Here are surface energy and work function for 16 films that contain tantalum. Every value was calculated with PBEsol, using the unnamed code.

| crystal | crystal structure | film | surface energy (J/m²) | work function (eV) |
|---|---|---|---|---|
| HfTa4C5(100) | C2/m | 4.6 Å | 4.16 | 4.5 |
| Ta2Nb2C3(11-20) | R3m | 6.2 Å | 3.60 | 3.9 |
| Ta2N(11-20) | P-31m | 10.5 Å | 3.52 | 3.9 |
| TaNb3V2C6(100) | C2/m | 13.8 Å | 3.28 | 4.2 |
| TaNb3Ru4(010) | Cmmm | 17.8 Å | 3.16 | 4.5 |
| TaNbN(11-20) | P3m1 | 6.2 Å | 2.99 | 3.7 |
| TiTaSi2(010) | Pmc2_1 | 14.9 Å | 2.75 | 4.2 |
| Ta6Nb(10-10) | R-3 | 10.6 Å | 2.72 | 4.4 |
| TiTaAl2Ru4(11-20) | R-3m | 4.3 Å | 2.72 | 4.7 |
| ScTaRu2(110) | Heusler | 6.7 Å | 2.62 | 4.4 |
| TaMo3N4(10-10) | P-3m1 | 9.9 Å | 2.32 | 4.7 |
| HfTaNbC3(010) | Imm2 | 11.2 Å | 1.86 | 3.5 |
| Ta2VC3(010) | Immm | 8.7 Å | 1.65 | 3.8 |
| TaCrN2(010) | Cm | 6.2 Å | 1.48 | 3.7 |
| TaMoCN(11-20) | P-6m2 | 5.4 Å | 1.22 | 4.0 |
| TaNb3S8(100) | Cmmm | 4.2 Å | 0.86 | 5.4 |

For HfTaNbC3(010) the work function is 3.5 eV, the smallest in the set, whereas TaNb3S8(100) reaches 5.4 eV, the largest. Comparing work function with surface energy across the table, I don't see a clear pattern.